For 6 crystals of space group Pm we have calculated the effective hole mass, minimum direct gap and effective electron mass with PBE, using CP2K 2026.2, and the results are collected in the following table. The geometries entering these calculations come from a prior relaxation with LDA.

```
crystal     hole mass (mₑ)  minimum direct gap (eV)  electron mass (mₑ)
Ta2NbVO10            1.921                      1.3               0.671
TaSbO5               2.100                      2.1               0.485
Hf3GeSn4N8           0.594                      1.7               0.448
Ga2AsP               0.160                      1.2               0.092
Cd8Se7S              0.208                      0.8               0.076
GaIn5P6              0.154                      0.8               0.071
```

We can see a general tendency here: where the effective hole mass is larger, the minimum direct gap is mostly larger as well. Ta2NbVO10 is one case that doesn't fit. Its effective hole mass of 1.921 mₑ is larger than the 0.594 mₑ of Hf3GeSn4N8. Its minimum direct gap of 1.3 eV is smaller than the 1.7 eV of Hf3GeSn4N8.